## Calculated work function and density of states near the Fermi level of films that contain titanium

For 10 films that contain titanium, the work function and density of states near the Fermi level were calculated with PBE using SIESTA, and the results are given in the table. Prior to these calculations, the structures were relaxed with LDA.

| crystal | crystal structure | film | work function (eV) | DOS within 0.2 eV of the Fermi level (states/eV per atom) |
|---|---|---|---|---|
| Ti3O5(001) | Cmcm | 14.6 Å | 2.92 | 0.48 |
| TiO(10-10) | P-62m | 11.4 Å | 3.08 | 0.57 |
| Ti3AlCu2(010) | Pmmn | 16.7 Å | 3.26 | 0.78 |
| Ba2TiNbS6(10-10) | P-3m1 | 11.5 Å | 3.42 | 0.11 |
| TiTa3C3(11-20) | R3m | 7.7 Å | 3.45 | 0.58 |
| ZrTiN2(10-10) | R-3m | 4.5 Å | 3.45 | 0.47 |
| TiMoN2(11-20) | P-6m2 | 4.3 Å | 3.58 | 0.85 |
| TiSiGe(010) | Fdd2 | 10.7 Å | 3.68 | 0.63 |
| Ti3Mo2Si5(010) | – | 10 Å, Mo at the surface | 4.02 | 0.88 |
| TiTaWMo(010) | Cmm2 | 6.8 Å | 4.42 | 1.23 |

The largest work function in the table is found for TiTaWMo(010) (4.42 eV), and the smallest work function for Ti3O5(001) (2.92 eV). In most cases, the density of states near the Fermi level is higher where the work function is larger. The tendency does not hold for ZrTiN2(10-10) and Ti3AlCu2(010). With a work function of 3.45 eV, ZrTiN2(10-10) exceeds Ti3AlCu2(010) (3.26 eV), but its density of states near the Fermi level, 0.47 states/eV per atom, is lower than that of Ti3AlCu2(010), 0.78 states/eV per atom. A mean work function of 4.01 eV is obtained for the 3 crystals that contain molybdenum, and one of 3.32 eV for the rest. Despite almost equal work functions, 3.42 eV for Ba2TiNbS6(10-10) and 3.45 eV for TiTa3C3(11-20), the two differ markedly in density of states near the Fermi level: 0.11 states/eV per atom against 0.58 states/eV per atom.